### Calculated change in volume per atom and distance to the site's neighbours for point defects in crystals that contain tellurium

vdW-DF3-opt1 calculations in Quantum ESPRESSO 7.5 supplied the change in volume per atom and distance to the site's neighbours of the 7 point defects in crystals that contain tellurium in the following table.

| crystal | crystal structure | defect | change in volume (%) | mean distance to neighbours (Å) |
|---|---|---|---|---|
| GeTe | R3m | Cd-doped, cell of 32 atoms | -0.02 | 3.0266 |
| ZnTe | zinc blende | 12.5% Ga | 2.70 | 2.7371 |
| Ga2TeSe2 | I4_1md | Sn-doped, cell of 40 atoms | 0.82 | 2.8004 |
| SiTe2 | CdI2 type | Cd-doped, cell of 27 atoms | 1.00 | 2.8811 |
| CdTe | wurtzite | S-doped, cell of 36 atoms | -1.75 | 2.5846 |
| GeBi2Te4 | R-3m | P-doped, cell of 28 atoms | -2.53 | 2.7422 |
| TiTe2 | CdI2 type | Ga-doped, cell of 27 atoms | 1.24 | 2.8157 |

The largest change in volume per atom belongs to ZnTe with 12.5% Ga (2.70 %) and the smallest to P-doped GeBi2Te4 (-2.53 %). As far as this table goes, the change in volume per atom does not follow the distance to the site's neighbours in any clear way. Similar values of distance to the site's neighbours need not imply similar values of change in volume per atom: ZnTe with 12.5% Ga and P-doped GeBi2Te4 have 2.7371 Å and 2.7422 Å, but 2.70 % and -2.53 %.